Formation energy, mean nearest-neighbour distance and density of crystals that contain lanthanum

I calculated the formation energy, mean nearest-neighbour distance and density of 11 crystals that contain lanthanum with PBEsol, running VASP 6.6.1, and set out the values in the table below. The mean atomic mass in the table is not a result of the calculations. It follows directly from the chemical formula.

\begin{tabular}{lrrrrr}
\hline
crystal & structure & mean atomic mass (u) & formation energy (eV/atom) & mean nearest-neighbour distance (Å) & density (g/cm³) \\
\hline
LaYRu6Si4 & P6/mmm & 78.88 & -0.654 & 2.538 & 8.2 \\
LaGeNO2 & Pmma & 51.51 & -1.949 & 2.045 & 7.5 \\
LaLuAl2O6 & I-42m & 46.38 & -3.384 & 1.987 & 7.5 \\
LaZn2 & cubic Laves & 89.89 & -0.321 & 2.934 & 7.4 \\
La2Ga3In9 & Cm & 108.60 & -0.297 & 2.808 & 7.3 \\
La2Co2I & P-6m2 & 104.52 & -0.678 & 2.786 & 7.2 \\
La2MnNiO6 & R-3 & 48.74 & -2.578 & 2.011 & 7.2 \\
La2FeO4 & Fmmm & 56.81 & -2.723 & 2.128 & 7.1 \\
Ba2LaNbO6 & Fm-3m & 60.25 & -3.094 & 2.238 & 6.2 \\
LaSc3InN5 & Imm2 & 45.86 & -1.401 & 2.236 & 5.9 \\
LaVO4 & I4\_1/amd & 42.31 & -3.123 & 1.837 & 4.7 \\
\hline
\end{tabular}

Looking down the table, I see that the crystals with a larger mean nearest-neighbour distance mostly show a higher formation energy too. Consider Ba2LaNbO6 and LaGeNO2. The mean nearest-neighbour distance is 2.238 Å for Ba2LaNbO6 and 2.045 Å for LaGeNO2, so Ba2LaNbO6 has the larger mean nearest-neighbour distance. Its formation energy, however, is lower: −3.094 eV/atom, as against −1.949 eV/atom.

I should add that these calculations say nothing about whether each of these crystals can actually be made. Some are known only from calculations.